Calculated band gaps of crystals with the zinc-blende structure

The band gaps of 7 crystals with the zinc-blende structure in this table come from WC calculations in Elk. Before these calculations, each structure was relaxed with PBE. Unlike the other columns, mean atomic mass needs no calculation beyond the formula.

```
crystal  mean atomic mass (u)  band gap (eV)
PtGe                    133.9            0.0
TiTe                     87.7            0.0
HgTe                    164.1            0.0
CdTe                    120.0            0.5
ZnTe                     96.5            1.0
AlSb                     74.4            1.2
AlN                      20.5            3.2
```

Where the mean atomic mass is higher, the band gap is usually smaller. Compare CdTe and TiTe: the mean atomic mass is higher for CdTe (120.0 u, against 87.7 u), but the band gap is larger (0.5 eV, against 0.0 eV). The 4 crystals that contain tellurium have a mean band gap of 0.4 eV, the others one of 1.5 eV.